Computed surface energy, electron affinity, minimum direct gap and ionisation energy of selected films with (111) faces

The calculations used PBE as implemented in GPAW. They were carried out for 12 films with (111) faces. The table gives the resulting surface energy, electron affinity, minimum direct gap and ionisation energy.

| crystal | crystal structure | film | surface energy (J/m²) | electron affinity (eV) | minimum direct gap (eV) | ionisation energy (eV) |
|---|---|---|---|---|---|---|
| Cs2SnI6(111) | Fm-3m | 13.9 Å | 0.041 | 5.2 | 0.486 | 5.7 |
| Rb2SnBr6(111) | Fm-3m | 19.1 Å | 0.045 | 4.9 | 1.451 | 6.4 |
| K2PdCl6(111) | Fm-3m | 23.0 Å | 0.061 | 5.6 | 1.229 | 6.8 |
| Rb2Se(111) | antifluorite | 13.8 Å | 0.136 | 1.3 | 1.852 | 3.0 |
| K2Te(111) | antifluorite | 4.8 Å | 0.142 | 1.5 | 2.090 | 3.4 |
| BaCl2(111) | fluorite | 4.3 Å | 0.179 | 2.0 | 5.118 | 7.0 |
| PbF2(111) | fluorite | 10.4 Å | 0.201 | 2.5 | 4.245 | 6.7 |
| Li2Te(111) | antifluorite | 11.3 Å | 0.222 | 1.7 | 3.078 | 4.6 |
| BaF2(111) | fluorite | 10.9 Å | 0.275 | 1.2 | 6.105 | 7.3 |
| CdF2(111) | fluorite | 12.7 Å | 0.316 | 5.2 | 3.326 | 8.3 |
| SrF2(111) | fluorite | 6.8 Å | 0.336 | 1.4 | 6.311 | 7.6 |
| CaF2(111) | fluorite | 15.9 Å | 0.430 | 1.4 | 6.889 | 8.0 |

Sorted by surface energy, the table starts with Cs2SnI6(111) at 0.041 J/m². It ends with CaF2(111) at 0.430 J/m². In most pairs of crystals, the one with the higher surface energy also has the larger minimum direct gap. An exception appears with Li2Te(111) and BaCl2(111). With 0.222 J/m², Li2Te(111) has the higher surface energy, while BaCl2(111) has 0.179 J/m². The minimum direct gap of Li2Te(111), 3.078 eV, is smaller than the 5.118 eV of BaCl2(111). Split the table into the 5 crystals that contain fluorine and the others. The mean surface energy is 0.312 J/m² in the first group. It is 0.118 J/m² in the second.